## Table of minimum optical phonon frequency, mean nearest-neighbour distance and maximum zone-centre phonon frequency without LO shift, crystals that contain sulfur

This table covers 13 crystals that contain sulfur. The columns give minimum optical phonon frequency, mean nearest-neighbour distance and maximum zone-centre phonon frequency without LO shift, calculated with RPBE in SIESTA 5.4.2.

<table>
<tr><th>crystal</th><th>min. optical phonon at Γ (cm⁻¹)</th><th>mean nearest-neighbour distance (Å)</th><th>max. phonon at Γ, no LO shift (cm⁻¹)</th></tr>
<tr><td>Li5CuSO2 (P4/mmm)</td><td>140</td><td>2.027</td><td>632</td></tr>
<tr><td>ZrSiS (P4/nmm)</td><td>127</td><td>2.630</td><td>337</td></tr>
<tr><td>La2SO2 (P-3m1)</td><td>99</td><td>2.573</td><td>391</td></tr>
<tr><td>YPbPS (P4/mmm)</td><td>63</td><td>2.937</td><td>201</td></tr>
<tr><td>GaInS2 (P4/mmm)</td><td>62</td><td>2.777</td><td>222</td></tr>
<tr><td>Pb2SeS (R-3m)</td><td>41</td><td>3.083</td><td>181</td></tr>
<tr><td>ZnHgSeS (R3m)</td><td>36</td><td>2.466</td><td>288</td></tr>
<tr><td>MgCd3Se2S2 (P3m1)</td><td>31</td><td>2.608</td><td>298</td></tr>
<tr><td>CdHgSeS (P3m1)</td><td>28</td><td>2.655</td><td>233</td></tr>
<tr><td>Hg4TeS3 (P-4m2)</td><td>24</td><td>2.643</td><td>264</td></tr>
<tr><td>Sn2SN2 (P6_3/mmc)</td><td>−54</td><td>2.333</td><td>527</td></tr>
<tr><td>KNaTa2S6 (P4/mmm)</td><td>−64</td><td>2.635</td><td>412</td></tr>
<tr><td>TiCdSO2 (P4/mmm)</td><td>−259</td><td>2.212</td><td>428</td></tr>
</table>

Sorted by mean nearest-neighbour distance, the crystals show a mostly falling maximum zone-centre phonon frequency without LO shift. A crystal with a larger mean nearest-neighbour distance usually has a lower maximum zone-centre phonon frequency without LO shift. KNaTa2S6 and ZnHgSeS break the trend. The mean nearest-neighbour distance is larger for KNaTa2S6 (2.635 Å) than for ZnHgSeS (2.466 Å). The maximum zone-centre phonon frequency without LO shift is higher for KNaTa2S6 (412 cm⁻¹) than for ZnHgSeS (288 cm⁻¹). Pb2SeS has the largest mean nearest-neighbour distance in the table, 3.083 Å. The smallest mean nearest-neighbour distance belongs to Li5CuSO2, with 2.027 Å.

Phonon frequencies follow. By convention, imaginary frequencies appear with a negative sign. A structure with an imaginary frequency is not stable in this form.